Table of band gap, ionisation energy and electron affinity for films with (11-20) faces that contain sulfur

The band gap, ionisation energy and electron affinity of 6 films with (11-20) faces that contain sulfur were calculated with rSCAN, using GPAW 26.7.0, and are given in the table. The input structures are PBEsol relaxed structures.

```
crystal,crystal structure,film,band gap (eV),ionisation energy (eV),electron affinity (eV)
In2CS(11-20),R3m,7.6 Å,0.784,5.1,4.3
ZnHgSeS(11-20),P3m1,8.0 Å,1.681,5.9,4.3
ZnSiCS(11-20),–,"8 Å, S at the surface",1.008,5.0,4.0
InCuTeS(11-20),R3m,4.2 Å,1.351,5.3,3.9
Zn5Si5Te2C5S3(11-20),–,"8 Å, Te at the surface",0.811,4.7,3.9
Zn3Te2S(11-20),P3m1,4.1 Å,3.006,5.9,2.9
```

Band gap spans from 0.784 eV for In2CS(11-20) to 3.006 eV for Zn3Te2S(11-20). Crystals with a larger band gap mostly have a higher ionisation energy, with some exceptions. One exception: the band gap of ZnSiCS(11-20) is larger than that of In2CS(11-20), 1.008 eV against 0.784 eV, yet its ionisation energy, 5.0 eV, is lower than 5.1 eV. The 3 crystals that contain carbon have a mean band gap of 0.868 eV, the rest 2.013 eV.